For 8 point defects in crystals that contain antimony, the change in volume per atom and distance to the site's neighbours were obtained from PBE calculations carried out with the unnamed code, and the results are collected in the following table.

| crystal | crystal structure | defect | change in volume (%) | mean distance to neighbours (Å) |
|---|---|---|---|---|
| BaPd2BiSb | Pmm2 | 12.5% Au | 1.0 | 2.87 |
| Bi5Sb3 | R3m | 5% Sn | -0.2 | 2.99 |
| NiSb3 | Im-3 | 12.5% Fe | -0.8 | 2.54 |
| In3Sb2As | Imm2 | Te-doped, cell of 30 atoms | 2.4 | 2.98 |
| Ga3InSb2As2 | P3m1 | Be-doped, +1.6% biaxial strain in the (0001) plane, cell of 32 atoms | -0.5 | 2.48 |
| In4SbAs2P | Amm2 | 12.5% Sn | 1.3 | 2.81 |
| YbBiSb | Amm2 | Si-doped, cell of 36 atoms | -0.9 | 3.44 |
| La4BiSb3 | Pm-3m | Te-doped, cell of 32 atoms | -0.3 | 3.30 |

Among the crystals in the table, Si-doped YbBiSb has the largest distance to the site's neighbours, at 3.44 Å, while Be-doped Ga3InSb2As2 has the smallest, at 2.48 Å. Knowing the distance to the site's neighbours of a crystal in the table gives little indication of its change in volume per atom. Bi5Sb3 with 5% Sn and Te-doped In3Sb2As have nearly the same distance to the site's neighbours, 2.99 Å and 2.98 Å, yet their changes in volume per atom differ clearly, at -0.2 % and 2.4 %. Splitting the table into the 4 crystals that contain bismuth and the remainder gives mean distances to the site's neighbours of 3.15 Å and 2.70 Å, respectively.